## Calculated minimum direct gap and mean nearest-neighbour distance of crystals that contain germanium

In this example we consider 12 crystals that contain germanium. For each of them the minimum direct gap and mean nearest-neighbour distance were calculated at the MS1 level using VASP 6.6.1, and the results are collected in the following table.

| crystal | minimum direct gap (eV) | mean nearest-neighbour distance (Å) |
|---|---|---|
| MgGeAs2 (I-42d) | 1.162 | 2.49 |
| Al2GeSe (I-42d) | 1.824 | 2.47 |
| Zr2HfGeS8 (C222) | 1.022 | 2.45 |
| SiGe (P-6m2) | 0.726 | 2.39 |
| Hf3GeO8 (Pmmm) | 2.021 | 2.01 |
| GeSn3O8 (Pmmm) | 1.231 | 2.00 |
| Ti3GeO8 (Pmmm) | 1.857 | 1.94 |
| GeO2 (Pa-3) | 1.548 | 1.92 |
| GeO2 (rutile) | 2.173 | 1.88 |
| Sc2Ge2O7 (C2/m) | 4.983 | 1.81 |
| BeGeN2 (I-42d) | 3.812 | 1.79 |
| Si3GeO8 (Pmmm) | 4.688 | 1.78 |

When we compare mean nearest-neighbour distance and minimum direct gap, we find that they tend to move in opposite directions: a larger mean nearest-neighbour distance mostly goes with a smaller minimum direct gap. Not every crystal fits this picture. For Hf3GeO8 the mean nearest-neighbour distance is 2.01 Å, which is larger than the 1.92 Å of GeO2 (Pa-3), but for GeO2 (Pa-3) the minimum direct gap is 1.548 eV, and that of Hf3GeO8, 2.021 eV, is larger. Among these crystals, the minimum direct gap is largest for Sc2Ge2O7 and smallest for SiGe, with values of 4.983 eV and 0.726 eV respectively.